### Crystals of space group P3m1: density and volume per atom

The following 7 crystals of space group P3m1 were calculated with SevenNet-l3i5 in SevenNet 0.13.0, and the table gives their density and volume per atom. The column of mean atomic mass is included for reference and is determined by composition alone.

| crystal | density (g/cm³) | mean atomic mass (u) | volume per atom (Å³) |
|---|---|---|---|
| ScAl4BN6 | 3.2 | 21 | 10.571 |
| TiWN2 | 8.9 | 65 | 12.051 |
| TiTa2AlCo8 | 10.2 | 76 | 12.359 |
| B2SbP | 5.0 | 44 | 14.547 |
| Na4PNF2 | 2.2 | 22 | 16.434 |
| GaAuPdSn | 10.0 | 123 | 20.358 |
| TaSnPbC | 10.2 | 130 | 21.197 |

Of the crystals listed, TaSnPbC has the largest volume per atom, at 21.197 Å³, and ScAl4BN6 the smallest, at 10.571 Å³. The volume per atom and the mean atomic mass broadly rise together: a larger volume per atom usually comes with a higher mean atomic mass. A counterexample is Na4PNF2 against TiWN2: its volume per atom is larger (16.434 Å³ against 12.051 Å³), but its mean atomic mass of 22 u is lower than the 65 u of TiWN2. The mean volume per atom is 13.019 Å³ over the 3 crystals that contain nitrogen and 17.115 Å³ over all other entries.